Computed formation energy and mean nearest-neighbour distance for crystals that contain gold

Using PBEsol in Quantum ESPRESSO 7.5, formation energy and mean nearest-neighbour distance were calculated for 9 crystals that contain gold, and the table gives the results.

```
crystal,formation energy (eV/atom),mean nearest-neighbour distance (Å)
AlGaAu6F12 (R-3m),-1.22,2.035
SrAu2O4 (I4_1/a),-1.17,2.089
Zn3AuSbO6 (R-3c),-0.98,1.961
GaCd2AuO4 (Aem2),-0.92,1.992
LiAuTe (Cmcm),-0.40,2.820
Ti4ZnAu (C2/m),-0.28,2.752
CuAuSn2 (P3m1),-0.15,2.645
CuAuIBr (Pmm2),-0.12,2.544
Ag9Au5 (P3m1),-0.02,2.858
```

Looking at the formation energy alone, the range runs from -1.22 eV/atom for AlGaAu6F12 to -0.02 eV/atom for Ag9Au5. Crystals with a larger mean nearest-neighbour distance mostly have a higher formation energy as well, though not without exceptions. Against the trend, the formation energy of LiAuTe (-0.40 eV/atom) is lower than that of CuAuIBr (-0.12 eV/atom), even though the mean nearest-neighbour distance of LiAuTe is larger, 2.820 Å against 2.544 Å. On average, the formation energy is -1.02 eV/atom for the 3 crystals that contain oxygen and -0.36 eV/atom for the others.